## Sheets that contain tin: energy above the bulk and mean nearest-neighbour distance

This section reports calculated energy above the bulk and mean nearest-neighbour distance for 8 sheets that contain tin. All values come from LDA calculations carried out in SIESTA 5.4.2.

```json
[
  {"crystal": "Sn2SeS", "form": "single layer", "energy above the bulk (J/m²)": 0.559, "mean nearest-neighbour distance (Å)": 2.647},
  {"crystal": "Hf3SnSe8", "form": "single layer", "energy above the bulk (J/m²)": 0.292, "mean nearest-neighbour distance (Å)": 2.654},
  {"crystal": "PtSnSe2S2", "form": "2 layers", "energy above the bulk (J/m²)": 0.278, "mean nearest-neighbour distance (Å)": 2.463},
  {"crystal": "HfSnTe2Se2", "form": "single layer", "energy above the bulk (J/m²)": 0.240, "mean nearest-neighbour distance (Å)": 2.717},
  {"crystal": "SnO", "form": "5 layers", "energy above the bulk (J/m²)": 0.579, "mean nearest-neighbour distance (Å)": 2.230},
  {"crystal": "ZrSnS4", "form": "single layer", "energy above the bulk (J/m²)": 0.308, "mean nearest-neighbour distance (Å)": 2.543},
  {"crystal": "ZrSnTe2Se2", "form": "single layer", "energy above the bulk (J/m²)": 0.261, "mean nearest-neighbour distance (Å)": 2.768},
  {"crystal": "Sn3Se5S", "form": "single layer", "energy above the bulk (J/m²)": 0.304, "mean nearest-neighbour distance (Å)": 2.659}
]
```

At 0.579 J/m², the energy above the bulk of SnO exceeds that of every other entry, and at 0.240 J/m², the energy above the bulk of HfSnTe2Se2 is below all the rest. The energy above the bulk and the mean nearest-neighbour distance broadly move in opposite directions: entries whose energy above the bulk is higher mostly have a mean nearest-neighbour distance that is smaller. Sn2SeS and PtSnSe2S2 illustrate an exception: the energy above the bulk of Sn2SeS (0.559 J/m²) is higher than that of PtSnSe2S2 (0.278 J/m²), but the mean nearest-neighbour distance of Sn2SeS (2.647 Å) is larger than that of PtSnSe2S2 (2.463 Å).